A table of crystals that contain iron with their degrees of spin polarisation near the Fermi level

The values in the table were not taken from experiment but calculated with r2SCAN+rVV10 in the unnamed code: they gave the degrees of spin polarisation near the Fermi level of 12 crystals that contain iron. All crystal structures had been relaxed beforehand with PBEsol. We obtained the mean atomic mass from the formula of each crystal, not from the calculations.

```
crystal     structure  degree of spin polarisation (%)  mean atomic mass (u)
GaFe3      Cu3Au type                            50.61                    59
FeNi           P4/mmm                            51.85                    57
FeMoSi2          P2_1                            35.11                    52
MnFe4Pd5         P2/m                            55.35                    81
GdFe5          P6/mmm                            46.60                    73
BaHfFe2O6      P4/mmm                            54.37                    52
CaFeSO         P6_3mc                           100.00                    36
KLaTaFeO6        P4mm                            39.14                    51
MnFe4Co5         P2/m                            59.33                    57
MnFe4Pt5         P2/m                            46.52                   125
MnFe4Ni5         P2/m                            49.16                    57
FeNi2          I4/mmm                            52.01                    58
```

- The degree of spin polarisation near the Fermi level did not follow the mean atomic mass in any clear way here.
- Reading down the column, we found the highest degree of spin polarisation near the Fermi level for CaFeSO (100.00 %) and the lowest degree of spin polarisation near the Fermi level for FeMoSi2 (35.11 %).
- With only one element exchanged for its heavier group partner at each step, the degree of spin polarisation near the Fermi level did not move consistently: MnFe4Ni5 49.16 %, MnFe4Pd5 55.35 %, MnFe4Pt5 46.52 %.
- Averaged over the 3 crystals that contain oxygen, the degree of spin polarisation near the Fermi level was 64.50 %. The remaining crystals averaged 49.62 %.